Listed below are 10 films with (001) faces that contain sulfur with their minimum direct gap, electron affinity, mean nearest-neighbour distance and surface energy. All values were calculated with PBE, using VASP.

| crystal | crystal structure | film | minimum direct gap (eV) | electron affinity (eV) | mean nearest-neighbour distance (Å) | surface energy (J/m²) |
|---|---|---|---|---|---|---|
| TiS2(001) | Fd-3m | 9.8 Å | 0.20 | 5.7 | 2.3400 | 0.4 |
| SnS2(001) | Fd-3m | 7.9 Å | 0.98 | 5.0 | 2.5387 | 0.3 |
| Ag2SO4(001) | Fddd | 9.2 Å | 1.48 | 4.9 | 1.7262 | 0.3 |
| MoSBr(001) | F-43m | 10.1 Å | 0.67 | 4.3 | 2.4736 | 0.2 |
| ZnS2(001) | Pa-3 | 6.0 Å | 2.03 | 3.7 | 2.1985 | 0.1 |
| Na4SnS4(001) | P-42_1c | 3.5 Å | 2.16 | 3.5 | 2.5864 | 0.3 |
| MgS(001) | rock salt | 10.4 Å | 3.21 | 2.7 | 2.5638 | 0.4 |
| BaS(001) | rock salt | 19.3 Å | 2.11 | 2.1 | 3.1633 | 0.3 |
| SrS(001) | rock salt | 12.1 Å | 2.54 | 2.0 | 2.9918 | 0.4 |
| Li2SO4(001) | P2_1/c | 8.0 Å | 5.75 | 1.3 | 1.6091 | 0.2 |

Li2SO4(001) has the largest minimum direct gap in the table, at 5.75 eV, and TiS2(001) the smallest, at 0.20 eV. A larger electron affinity tends to go with a smaller minimum direct gap, though not in every case. SnS2(001) and MoSBr(001) are an exception. The electron affinity of SnS2(001), 5.0 eV, exceeds that of MoSBr(001), 4.3 eV, yet the minimum direct gap of SnS2(001) is larger: 0.98 eV against 0.67 eV.